# Elemental crystals: Young's modulus and elastic constant C11

This entry collects 7 elemental crystals. For each one, the Young's modulus and elastic constant C11 were calculated with BLYP, and the runs were done in SIESTA.

| crystal | Young's modulus (GPa) | C11 (GPa) |
|---|---|---|
| Cu (hcp) | 105 | 177 |
| Na (bcc) | 10 | 11 |
| Fe (bcc) | 108 | 208 |
| C (diamond) | 1032 | 991 |
| Ti (fcc) | 89 | 128 |
| Ru (fcc) | 385 | 402 |
| Mg (hcp) | 44 | 54 |

The order by Young's modulus matches the order by elastic constant C11 exactly, crystal for crystal. Of all entries, C has the highest elastic constant C11 (991 GPa) and Na has the lowest elastic constant C11 (11 GPa).